Computed ionisation energy, electron affinity and minimum direct gap of selected films with (10-10) faces

For 6 films with (10-10) faces, the ionisation energy, electron affinity and minimum direct gap were calculated with GPAW 26.7.0 at the revPBE level. The results are given in the table. Prior to these calculations, the structures were relaxed with PBE.

| crystal | crystal structure | film | ionisation energy (eV) | electron affinity (eV) | minimum direct gap (eV) |
|---|---|---|---|---|---|
| InP(10-10) | wurtzite | 14.6 Å | 5.08 | 4.153 | 0.9 |
| MgCd2Se3(10-10) | P6_3mc | 3.8 Å | 5.59 | 3.325 | 2.3 |
| BeTe(10-10) | wurtzite | 13.8 Å | 5.19 | 2.079 | 3.1 |
| CdS(10-10) | wurtzite | 3.6 Å | 5.67 | 3.450 | 2.2 |
| C(10-10) | P6_3/mmc | 4.4 Å, H-capped | 3.50 | 0.985 | 2.5 |
| GaP(10-10) | wurtzite | 16.8 Å | 5.12 | 3.595 | 1.6 |

Of all entries, BeTe(10-10) has the largest minimum direct gap and InP(10-10) the smallest, with 3.1 eV and 0.9 eV respectively. A larger minimum direct gap is, in most cases, accompanied by a smaller electron affinity. A departure from this tendency is seen for BeTe(10-10) and C(10-10). Although the minimum direct gap of BeTe(10-10) (3.1 eV) is larger than that of C(10-10) (2.5 eV), its electron affinity is larger, at 2.079 eV against 0.985 eV.